### Crystals of space group C2/m that contain sulfur: volume per atom and density

The workflow computed volume per atom and density for 20 crystals of space group C2/m that contain sulfur. It used SevenNet-l3i5 as the method and SevenNet 0.13.0 as the program. The results are collected in the following table. The chemical formula alone gives the mean atomic mass. It is listed for reference, not as a calculated result.

| crystal | volume per atom (Å³) | density (g/cm³) | mean atomic mass (u) |
|---|---|---|---|
| Y2Si2S7 | 25.0 | 2.8 | 42 |
| Ca4NbPS8 | 22.6 | 2.8 | 39 |
| Sr2MgB2S6 | 21.4 | 2.9 | 38 |
| Ba4NbSbS8 | 28.6 | 4.2 | 73 |
| Ba2SO5 | 18.5 | 4.3 | 48 |
| Ge4SeS3 | 20.9 | 4.6 | 58 |
| HfTi3S2O6 | 13.0 | 5.1 | 40 |
| Sn5SeS4 | 25.5 | 5.2 | 80 |
| Sn4SeS3 | 25.6 | 5.3 | 81 |
| Zr3Hf2S10 | 19.7 | 5.3 | 63 |
| Sn5Se3S2 | 26.6 | 5.6 | 89 |
| ScTaPb2S6 | 23.2 | 6.0 | 83 |
| TaPb2BiS6 | 25.6 | 6.5 | 100 |
| ZnPb5Se2S4 | 27.1 | 7.1 | 116 |
| Pb4SeS3 | 27.8 | 7.5 | 125 |
| Pb7Se2S5 | 27.9 | 7.5 | 126 |
| Pb2SeS | 28.6 | 7.6 | 131 |
| Pb5Se3S2 | 28.9 | 7.7 | 134 |
| Hg4SeS3 | 22.5 | 9.0 | 122 |
| Hf5S2N5 | 14.5 | 9.8 | 86 |

The volume per atom and the mean atomic mass mostly rise together. Where the volume per atom is larger, the mean atomic mass is usually higher too. Y2Si2S7 and Hf5S2N5 are an example of an exception. Although the volume per atom of Y2Si2S7 is larger, at 25.0 Å³ against 14.5 Å³, its mean atomic mass is lower, at 42 u against 86 u. Going down the group in the series Ge4SeS3 20.9 Å³, Sn4SeS3 25.6 Å³, Pb4SeS3 27.8 Å³, the volume per atom increases at every step. Compare Ba4NbSbS8 with Pb5Se3S2. Their volume per atom values, 28.6 Å³ and 28.9 Å³, are nearly the same. Their mean atomic mass values, 73 u and 134 u, are clearly different.